## Calculated density of states near the Fermi level and work function for films with (010) faces

Here we look at 11 films with (010) faces. For each one, the table gives the density of states near the Fermi level and work function, calculated with r2SCAN+rVV10 using VASP. These calculations did not relax the structures themselves. The structures had already been relaxed with PBEsol.

| crystal | crystal structure | film | DOS within 0.2 eV of the Fermi level (states/eV per atom) | work function (eV) |
|---|---|---|---|---|
| TiW(010) | Cmmm | 11.3 Å | 1.32 | 4.9 |
| TiNbMo2(010) | Imm2 | 4.4 Å | 1.22 | 4.5 |
| Ta3Mo2(010) | Fmmm | 6.9 Å | 1.03 | 4.9 |
| TiAl5AgW2(010) | Fmm2 | 20.2 Å | 0.64 | 4.5 |
| NbAl(010) | Cmmm | 6.4 Å | 0.64 | 4.2 |
| VWSi4(010) | Cmmm | 11.7 Å | 0.54 | 4.5 |
| NbWSi2Ge2(010) | Cm | 6.6 Å | 0.50 | 4.6 |
| Ta2VC3(010) | C2/c | 4.6 Å | 0.50 | 4.3 |
| WMo3Si8(010) | Immm | 7.8 Å | 0.45 | 4.6 |
| Al6Ni5Cu(010) | Cmmm | 18.3 Å | 0.41 | 4.9 |
| WMoSi4(010) | Cmmm | 11.7 Å | 0.28 | 4.6 |

The density of states near the Fermi level spans a range from 0.28 states/eV per atom for WMoSi4(010) up to 1.32 states/eV per atom for TiW(010). These are the lowest and highest values in the table. In this table, the density of states near the Fermi level and the work function do not seem to be related in any clear way. On average, the density of states near the Fermi level is 1.06 states/eV per atom for the 3 crystals that contain titanium and 0.54 states/eV per atom for all the others.